Table of band gap, ionisation energy and electron affinity for films that contain phosphorus

Listed here are 8 films that contain phosphorus with their band gap, ionisation energy and electron affinity, as calculated with SCAN in VASP 6.6.1. The structures used here had been relaxed beforehand with r2SCAN, not with the method of the calculations themselves.

\begin{tabular}{lrrrrr}
\hline
crystal & crystal structure & film & band gap (eV) & ionisation energy (eV) & electron affinity (eV) \\
\hline
AlP(110) & zinc blende & 9.7 Å & 1.4 & 5.983 & 4.59 \\
Al6SbAs3P2(010) & Cm & 6.1 Å & 1.1 & 5.525 & 4.40 \\
B3P2N(100) & Imm2 & 6.0 Å & 1.2 & 5.805 & 4.57 \\
BiPO4(001) & Cmcm & 14.4 Å & 4.2 & 7.538 & 3.36 \\
Al4GaAsP4(11-20) & R3m & 7.8 Å & 1.6 & 5.861 & 4.23 \\
Al2BAsP2(100) & Imm2 & 7.3 Å & 1.2 & 5.808 & 4.57 \\
AlIn2As2P(010) & Imm2 & 12.5 Å & 1.3 & 5.152 & 3.81 \\
AlIn2AsP2(010) & Cm & 6.2 Å & 0.9 & 5.500 & 4.64 \\
\hline
\end{tabular}

On the whole, the ionisation energy is higher where the band gap is larger. The tendency does not hold for AlIn2As2P(010) and Al6SbAs3P2(010): with 1.3 eV the band gap of AlIn2As2P(010) is larger than the 1.1 eV of Al6SbAs3P2(010), while the ionisation energy of AlIn2As2P(010), 5.152 eV, is lower than that of Al6SbAs3P2(010), 5.525 eV. I compared the 5 crystals that contain arsenic with the remainder. Their mean band gap is 1.2 eV, that of the others 2.3 eV. No crystal here exceeds the band gap of BiPO4(001), which is 4.2 eV, and none falls below that of AlIn2AsP2(010), which is 0.9 eV.